Using LDA in ABINIT 10.8.3, we computed the densities of states near the Fermi level of 14 crystals that contain silicon. The table summarizes these results. All structures had been relaxed with r2SCAN before these calculations. The mean atomic mass column requires no calculation. The formula alone determines it.

| crystal | structure | mean atomic mass (u) | DOS within 0.2 eV of the Fermi level (states/eV per atom) |
|---|---|---|---|
| SiGe2C | P-4m2 | 46 | 0.059 |
| Si3Ge3SnC | P3m1 | 54 | 0.060 |
| Si3Ge3PbC | P3m1 | 65 | 0.126 |
| SiC | rock salt | 20 | 0.137 |
| Si2GePb5 | Cm | 146 | 0.193 |
| SrPtSi3 | I4mm | 73 | 0.298 |
| CoSi2 | fluorite | 38 | 0.344 |
| Co3NiSi4 | R3 | 43 | 0.390 |
| ZrSiC2 | Pmm2 | 36 | 0.402 |
| MgSiSb2 | P3m1 | 74 | 0.415 |
| Co3PdSi4 | R3 | 49 | 0.431 |
| Co3PtSi4 | R3 | 61 | 0.436 |
| SiSn | rock salt | 73 | 0.536 |
| V2SiAs2S2 | P-6m2 | 49 | 0.585 |

No systematic dependence of the mean atomic mass on the density of states near the Fermi level appears in these data. The density of states near the Fermi level increases monotonically in Co3NiSi4 0.390 states/eV per atom, Co3PdSi4 0.431 states/eV per atom, Co3PtSi4 0.436 states/eV per atom, where one element goes down its group. Averaged over the 4 crystals that contain germanium, the density of states near the Fermi level is 0.110 states/eV per atom. The other crystals give a mean of 0.397 states/eV per atom.